# Results for films with (111) faces: surface energy and mean nearest-neighbour distance

For 8 films with (111) faces, the table gives the surface energy and mean nearest-neighbour distance calculated with PBE in VASP.

```
crystal     crystal structure   film  surface energy (J/m²)  mean nearest-neighbour distance (Å)
Co(111)                 Fd-3m  5.6 Å                   2.40                               2.3507
Ni(111)                   fcc  6.1 Å                   1.93                               2.4630
NiAg3(111)         Cu3Au type  9.2 Å                   0.88                               2.7470
Al3Ni(111)         Cu3Au type  8.9 Å                   0.66                               2.6104
Fe3Ni(111)         Cu3Au type  6.2 Å                   2.12                               2.5240
La3Sn(111)         Cu3Au type  5.8 Å                   0.72                               3.3238
Mo(111)                   bcc  4.6 Å                   2.97                               2.4695
ZnAl3(111)         Cu3Au type  7.0 Å                   0.70                               2.8365
```

The largest mean nearest-neighbour distance in the table belongs to La3Sn(111) (3.3238 Å), the smallest to Co(111) (2.3507 Å). In most cases, the crystals whose surface energy is higher have a smaller mean nearest-neighbour distance. Compared with Al3Ni(111), La3Sn(111) has the higher surface energy (0.72 J/m² against 0.66 J/m²), yet its mean nearest-neighbour distance, at 3.3238 Å against 2.6104 Å, is larger.